Outward shift of the neighbours, maximum shift of a host atom and density of states near the Fermi level of point defects in crystals that contain tungsten

Here you find calculated outward shift of the neighbours, maximum shift of a host atom and density of states near the Fermi level for 8 point defects in crystals that contain tungsten. The method is GFN1-xTB, and the program is tblite.

\begin{tabular}{lrrrrr}
\hline
crystal & crystal structure & defect & mean outward shift of neighbours (Å) & max. shift of a host atom (Å) & DOS within 0.4 eV of the Fermi level (states/eV per atom) \\
\hline
TaW3S8 & Pmm2 & S vacancy (site 4 of 4), cell of 23 atoms & -0.068 & 0.1 & 0.257 \\
TaWMo2S8 & Imm2 & S vacancy (site 2 of 4), cell of 23 atoms & -0.101 & 0.1 & 0.345 \\
NbW2MoS8 & P3m1 & Mo-on-W antisite (site 1 of 2), cell of 36 atoms & 0.024 & 0.0 & 0.247 \\
NbW3S8 & Pmm2 & S vacancy (site 1 of 4), cell of 23 atoms & -0.065 & 0.1 & 0.342 \\
TaW3SeS7 & P3m1 & S vacancy (site 5 of 7), cell of 35 atoms & -0.097 & 0.1 & 0.278 \\
NbW2S6 & – & S vacancy (next to 1 Nb and 2 W), sheet, cell of 26 atoms & -0.124 & 0.3 & 0.561 \\
NbW3SeS7 & Pm & S vacancy (site 1 of 7), cell of 23 atoms & -0.208 & 0.3 & 0.217 \\
NbWMo2S8 & P3m1 & Mo vacancy (site 2 of 2), cell of 35 atoms & 0.038 & 0.1 & 0.493 \\
\hline
\end{tabular}

Compare the outward shift of the neighbours and maximum shift of a host atom columns. Mostly, where the outward shift of the neighbours is larger, the maximum shift of a host atom is smaller. Compare the Mo vacancy in NbWMo2S8 (outward shift of the neighbours 0.038 Å, maximum shift of a host atom 0.1 Å) with the Mo-on-W antisite in NbW2MoS8 (outward shift of the neighbours 0.024 Å, maximum shift of a host atom 0.0 Å). The Mo vacancy in NbWMo2S8 has the larger outward shift of the neighbours, yet the larger maximum shift of a host atom. The outward shift of the neighbours spans from −0.208 Å for the S vacancy in NbW3SeS7 to 0.038 Å for the Mo vacancy in NbWMo2S8.